Using VASP with PBEsol+D3, I calculated the densities of 11 crystals that contain sulfur, and these are the values. Only the mean atomic mass is not a calculated quantity here, since it follows from the formula.

| crystal | structure | density (g/cm³) | mean atomic mass (u) |
|---|---|---|---|
| HfS2 | CdI2 type | 6.46 | 81 |
| BaS | rock salt | 4.45 | 85 |
| PtS2 | CdI2 type | 8.90 | 86 |
| TlCu2S2 | I4/mmm | 7.41 | 79 |
| CdS | wurtzite | 4.96 | 72 |
| TaS2 | P6_3/mmc | 7.64 | 82 |
| ZnS | zinc blende | 4.32 | 49 |
| AgGaS2 | I-42d | 4.94 | 60 |
| TlS | rock salt | 8.55 | 118 |
| ZnS | wurtzite | 4.31 | 49 |
| ZnS | P6_3mc | 4.32 | 49 |

Broadly, the density rises with the mean atomic mass across the table, though not in every case. An exception to this tendency: BaS has a mean atomic mass of 85 u, above the 79 u of TlCu2S2, but its density (4.45 g/cm³) is lower than that of TlCu2S2 (7.41 g/cm³). Although the atoms of BaS are heavier than those of TlCu2S2, BaS has the lower density. This is because its volume per atom is larger (31.6 Å³ against 17.7 Å³).